**Calculated minimum direct gaps of crystals of four elements**

For 8 crystals of four elements, the table gives the minimum direct gaps, as calculated with r2SCAN in VASP. All structures were first relaxed with PBEsol. Unlike the other columns, the mean atomic mass is not a result of the calculations but of the formula.

| crystal | minimum direct gap (eV) | mean atomic mass (u) |
|---|---|---|
| KScTi2O6 (Pmm2) | 3.58 | 27.6 |
| ZrSiGe2O8 (C2) | 5.12 | 32.7 |
| Al2GaInO6 (P-6m2) | 2.67 | 33.5 |
| Sr2MgB2S6 (C2/m) | 2.11 | 37.6 |
| MgTiIn2N4 (P-6m2) | 0.89 | 44.7 |
| Ba3Ti2PbO9 (Cmmm) | 2.20 | 57.3 |
| Li2AlInTe4 (I-4) | 2.39 | 83.3 |
| Ba2TaBiSe6 (Fm-3m) | 0.87 | 113.8 |

The largest minimum direct gap belongs to ZrSiGe2O8, at 5.12 eV. The smallest belongs to Ba2TaBiSe6, at 0.87 eV. Crystals with a larger minimum direct gap mostly have a lower mean atomic mass.

An exception: the minimum direct gap of Li2AlInTe4 is larger than that of Sr2MgB2S6 (2.39 eV against 2.11 eV), but its mean atomic mass is higher (83.3 u against 37.6 u). Mean minimum direct gap: 3.39 eV for the 4 crystals that contain oxygen, 1.56 eV for the rest.